Results for crystals of two elements: minimum direct gap, density and mean nearest-neighbour distance

The following table holds the minimum direct gap, density and mean nearest-neighbour distance of 21 crystals of two elements. All values come from calculations with RPBE in SIESTA.

| crystal | structure | minimum direct gap (eV) | density (g/cm³) | mean nearest-neighbour distance (Å) |
|---|---|---|---|---|
| Ca2Si | antifluorite | 0.998 | 1.90 | 3.13 |
| PbSe | zinc blende | 1.353 | 5.55 | 3.03 |
| Si3Sn | R3m | 0.219 | 3.41 | 2.45 |
| SiGe | C2/c | 0.914 | 3.66 | 2.42 |
| HfC | zinc blende | 0.353 | 9.70 | 2.20 |
| MgO | rock salt | 4.121 | 3.32 | 2.16 |
| BAs | zinc blende | 3.307 | 4.92 | 2.11 |
| SnO2 | P4_2/nmc | 0.399 | 6.72 | 2.09 |
| Au2O3 | Fdd2 | 0.889 | 10.12 | 2.03 |
| SnO2 | P6_222 | 1.560 | 3.51 | 1.99 |
| TiO2 | P4_2/mnm | 1.786 | 4.06 | 1.97 |
| Ta2O5 | Cmmm | 2.753 | 7.33 | 1.95 |
| GeO2 | rutile | 0.481 | 5.65 | 1.93 |
| Nb2O5 | I4/mmm | 0.936 | 3.24 | 1.93 |
| Ta2O5 | I4/mmm | 1.607 | 5.42 | 1.93 |
| GeO2 | I-42d | 3.712 | 3.42 | 1.80 |
| GeO2 | P6_222 | 2.516 | 3.33 | 1.79 |
| SiO2 | rutile | 4.670 | 4.06 | 1.78 |
| SiO2 | I4_1/amd | 6.020 | 3.70 | 1.78 |
| Si3N4 | P6_3/m | 4.338 | 3.08 | 1.75 |
| BN | zinc blende | 8.795 | 3.42 | 1.58 |

The mean nearest-neighbour distance and the minimum direct gap tend to run in opposite directions: where the mean nearest-neighbour distance is larger, the minimum direct gap is usually smaller. A case that does not fit is the comparison of MgO (mean nearest-neighbour distance 2.16 Å, minimum direct gap 4.121 eV) with GeO2 (rutile) (mean nearest-neighbour distance 1.93 Å, minimum direct gap 0.481 eV), where the larger mean nearest-neighbour distance is accompanied by a larger minimum direct gap. Calculations with RPBE usually give slightly larger volumes than measurements, and hence slightly lower densities.